# Summary of computed band gap and effective hole mass for crystals that contain tin

Calculations with mBJ, carried out in VASP, gave the band gap and effective hole mass of 11 crystals that contain tin shown in the table. These calculations were performed on structures previously relaxed with r2SCAN+rVV10. The mean atomic mass in the table was obtained from the chemical formula and was not a result of the calculations.

```
crystal    structure  band gap (eV)  hole mass (mₑ)  mean atomic mass (u)
GeSnTeSe      Pmc2_1          0.724            0.36                 99.48
SnSe            Cmcm          0.438            0.12                 98.84
SnPb2O4           P1          2.430            1.49                 85.30
Sn8TeS7           Cm          0.908            0.49                 81.36
Sn8TeO7           Cm          1.321            0.84                 74.33
Sn5PbO8          P-1          1.462            0.92                 66.34
CdSnO2          P4mm          1.269            0.83                 65.78
GeSnPb2F8       P4mm          4.330            2.75                 63.14
Sn3O4         P2_1/c          2.231            2.12                 60.02
MgSnO2          P4mm          2.576            1.94                 43.75
Si3SnO6          R-3          1.844            0.58                 29.90
```

Crystals with a larger effective hole mass generally had a larger band gap, although the trend was not strict. An exception was Sn8TeO7, whose effective hole mass of 0.84 mₑ exceeded the 0.58 mₑ of Si3SnO6, while its band gap of 1.321 eV was smaller than the 1.844 eV of Si3SnO6. Averaged over the 3 crystals that contain lead, the effective hole mass was 1.72 mₑ, whereas the average over the rest was 0.91 mₑ.